# Calculated maximum zone-centre phonon frequency without LO shift, volume per atom and minimum optical phonon frequency of crystals that contain platinum

Below are the maximum zone-centre phonon frequency without LO shift, volume per atom and minimum optical phonon frequency of 8 crystals that contain platinum. All values were calculated with r2SCAN in the unnamed code.

```
crystal      structure  max. phonon at Γ, no LO shift (cm⁻¹)  volume per atom (Å³)  min. optical phonon at Γ (cm⁻¹)
Li2PtH6          Fm-3m                                  2214                 8.320                            45.19
CoPtO2            R-3m                                   732                10.233                           164.01
LiPt           WC type                                   431                13.628                           205.87
Al2PtRh         P4/mmm                                   390                13.810                           104.77
ZrPtP2          P4/nmm                                   339                16.155                           −99.96
Ga2Pt     antifluorite                                   167                17.391                           164.66
ThPt2Si2        I4/mmm                                   413                17.957                            31.71
PtSe          P4_2/mmc                                   286                21.648                            92.84
```

A larger volume per atom tended to go with a lower maximum zone-centre phonon frequency without LO shift. One exception was ThPt2Si2: its volume per atom was larger than that of ZrPtP2 (17.957 Å³ against 16.155 Å³), yet its maximum zone-centre phonon frequency without LO shift was higher (413 cm⁻¹ against 339 cm⁻¹). The smallest volume per atom in the table belonged to Li2PtH6 (8.320 Å³), the largest to PtSe (21.648 Å³). Any negative value in the table of phonon frequencies represented an imaginary frequency and showed that the structure was unstable in this form.